The table reports formation energy, volume per atom and maximum atomic spin moment for 7 crystals that contain palladium. These values were not measured but calculated, with PBE in VASP. The mean atomic mass is not a result of the calculations but follows directly from the chemical formula.

| crystal | formation energy (eV/atom) | volume per atom (Å³) | mean atomic mass (u) | max. spin moment of an atom (μB) |
|---|---|---|---|---|
| Mn4Pd7Ge6 (Im-3m) | -0.271 | 16.07 | 82.38 | 4.00 |
| Li2In3Co6Pd2 (P6_3/mmc) | 0.012 | 14.95 | 71.14 | 1.60 |
| Co2Pd4SiGe2 (Pm) | -0.381 | 14.31 | 79.65 | 1.11 |
| NaCoPd2Si2 (Imm2) | -0.487 | 15.58 | 58.49 | 0.00 |
| MnPd3Ge2 (Pnma) | -0.405 | 15.25 | 86.58 | 3.63 |
| Fe3Ag2Pd5 (C2/m) | 0.028 | 15.00 | 91.54 | 3.26 |
| MnPd4Rh (Pnma) | -0.089 | 14.85 | 97.25 | 3.75 |

The largest maximum atomic spin moment in the table is found for Mn4Pd7Ge6 (4.00 μB), and the smallest maximum atomic spin moment for NaCoPd2Si2 (0.00 μB). In most cases, the mean atomic mass is higher where the maximum atomic spin moment is larger. Counter to the trend, Mn4Pd7Ge6 shows a mean atomic mass of 82.38 u, which is lower than the 91.54 u found for Fe3Ag2Pd5, even though Mn4Pd7Ge6 has the larger maximum atomic spin moment (4.00 μB against 3.26 μB). When the table is divided into the 3 crystals that contain cobalt and the others, mean maximum atomic spin moments of 0.90 μB and 3.66 μB are found, respectively.

It should be kept in mind that such calculations do not establish whether each of these crystals can be synthesized. Some are known only as computed structures.